We calculated the change in volume per atom and distance to the site's neighbours of 15 point defects in crystals that contain titanium with CHGNet 0.3.0+D3(BJ), using the chgnet package, and collect the results here.

```
crystal     crystal structure                      defect  change in volume (%)  mean distance to neighbours (Å)
ZrTi2S6                 P-3m1   V-doped, cell of 36 atoms                -3.813                            2.397
TiSn2Se6                P-3m1                     16.7% P                -3.610                            2.428
TiSnSeS3                 P3m1                    8.33% As                -1.845                            2.674
MgTiO3                    R-3  Al-doped, cell of 40 atoms                -1.278                            1.948
Zr2HfTiO8               I-42m   V-doped, cell of 60 atoms                -0.581                            2.168
TiBr4                    C2/c                     4.17% S                -0.192                            2.060
BaSrTi2O6                Pmm2  Fe-doped, cell of 40 atoms                 0.335                            2.033
TiSnS4                  P-3m1  Se-doped, cell of 24 atoms                 0.345                            2.564
TiSiC2                   P3m1  Al-doped, cell of 48 atoms                 0.435                            1.994
ZrHfTiGeO8                 Pm                     6.25% N                 0.527                            2.012
ZrTiPb2O6                I4mm                     16.7% F                 0.980                            2.229
TiCoSb           half-Heusler  Pb-doped, cell of 24 atoms                 1.211                            2.618
Sr3Ti2O7               I4/mmm  In-doped, cell of 48 atoms                 2.109                            2.108
TiSiO4                  F-43m                      25% Al                 3.139                            1.742
HfTiO4                   C2/m                    16.7% Bi                 3.531                            2.245
```

Across the table, the change in volume per atom does not follow the distance to the site's neighbours in any obvious way. In this table, HfTiO4 with 16.7% Bi has the largest change in volume per atom, at 3.531 %, and V-doped ZrTi2S6 the smallest, at -3.813 %. The mean change in volume per atom is -1.771 % for the 3 crystals that contain sulfur and 0.550 % for all others.